A table of band gap and density for crystals of two elements

The table below gives the band gap and density for 12 crystals of two elements. All numbers come from BLYP+D3(BJ) calculations run in the unnamed code.

\begin{tabular}{lrrr}
\hline
crystal & structure & band gap (eV) & density (g/cm³) \\
\hline
BeS & zinc blende & 3.3 & 2.47 \\
PbS & R3m & 0.6 & 7.45 \\
ZnO & wurtzite & 0.9 & 5.57 \\
TaN & rock salt & 0.0 & 15.27 \\
GaSb & zinc blende & 0.0 & 5.52 \\
ZnS & wurtzite & 2.2 & 4.14 \\
MgSe & rock salt & 1.9 & 4.39 \\
SrO & rock salt & 3.5 & 5.07 \\
Ti3Si & Fm-3m & 0.0 & 5.01 \\
BAs & zinc blende & 1.4 & 5.25 \\
ZnS & P6\_3mc & 2.1 & 4.14 \\
PbSe & rock salt & 0.5 & 8.14 \\
\hline
\end{tabular}

Most crystals with a larger band gap show a lower density. This does not have to hold for every pair. Comparing ZnO and Ti3Si shows an exception. The band gap is larger for ZnO (0.9 eV) than for Ti3Si (0.0 eV). The density, however, is higher for ZnO (5.57 g/cm³) than for Ti3Si (5.01 g/cm³).

BLYP+D3(BJ) tends to give band gaps below the measured values.